### Maximum gap near the Fermi level and substitution energy across point defects in crystals that contain magnesium

Calculated values of maximum gap near the Fermi level and substitution energy for 6 point defects in crystals that contain magnesium follow. All runs used PBEsol in GPAW 26.7.0.

```
crystal   crystal structure                      defect  max. gap near the Fermi level (eV)  substitution energy (eV)
Mg4HfN4               P-43m   O-doped, cell of 36 atoms                               2.112                     -1.81
MgZnO2                   Cm   Y-doped, cell of 36 atoms                               1.966                     -0.69
MgZnSeS                P3m1  Te-doped, cell of 36 atoms                               1.827                      0.70
MgCdTe2               P-4m2  Li-doped, cell of 32 atoms                               1.465                      0.98
MgSc2Se4           I4_1/amd  Bi-doped, cell of 28 atoms                               0.813                      3.10
MgZnCdO3                 Cm   N-doped, cell of 24 atoms                               0.414                      5.40
```

Reversing the order by maximum gap near the Fermi level gives the order by substitution energy, with no crystal out of place. The maximum gap near the Fermi level is largest for O-doped Mg4HfN4 (2.112 eV) and smallest for N-doped MgZnCdO3 (0.414 eV). Each defect is neutral, and its energy assumes that atoms are exchanged with the pure elements.